Below are densities of states near the Fermi level of 12 crystals of space group I-4m2. None of the values is measured. They were computed in VASP 6.6.1 with r2SCAN. The structures were relaxed beforehand with PBE. The mean atomic mass column needs no calculation. The formula alone fixes it.

```
crystal     mean atomic mass (u)  DOS within 0.2 eV of the Fermi level (states/eV per atom)
Si5Ge3C2                   38.23                                                       0.10
Li2NiAuO4                  41.69                                                       0.27
MgCuAsCl                   49.56                                                       0.38
TiMoN                      52.61                                                       0.51
TiFePdSi2                  53.26                                                       0.60
GaInGeS4                   55.06                                                       0.16
FeCoNi2                    58.04                                                       0.85
HfFePdSi2                  79.39                                                       0.45
SnSb2Te2S2                 97.36                                                       0.33
NiPtGe                    108.80                                                       0.31
GaGeBiTe4                 123.10                                                       0.49
Ge3SnPb2                  125.17                                                       0.12
```

The density of states near the Fermi level spans from 0.10 states/eV per atom for Si5Ge3C2 to 0.85 states/eV per atom for FeCoNi2. The density of states near the Fermi level and the mean atomic mass show no clear relation in this table. Of the crystals listed, 3 contain iron. On average, their density of states near the Fermi level is 0.63 states/eV per atom. For the others it is 0.30 states/eV per atom.